### Density, volume per atom and lattice parameter b of crystals of space group Pm that contain tellurium

The rows hold 6 crystals of space group Pm that contain tellurium. Their density, volume per atom and lattice parameter b are calculated values, obtained with PBEsol in CP2K. The mean atomic masses need no calculation. The formulas fix them.

```
crystal	density (g/cm³)	volume per atom (Å³)	b (Å)	mean atomic mass (u)
ZnCd4HgTe6	6.06	33.81	4.570	123.4
Cd2Pb2TeSe2S	7.37	26.95	4.237	119.6
Cd3HgTe2Se2	6.17	31.97	4.486	118.9
Cd4Te2SeS	5.50	30.79	4.428	102.0
ZnCd3Te2Se2	5.62	30.15	4.393	102.0
Pb2TeSeO6	7.14	16.68	5.767	71.7
```

No crystal in the table exceeds Pb2TeSeO6 in lattice parameter b, at 5.767 Å. None falls below Cd2Pb2TeSe2S, at 4.237 Å. Across these rows, mean atomic mass and lattice parameter b vary without a clear pattern.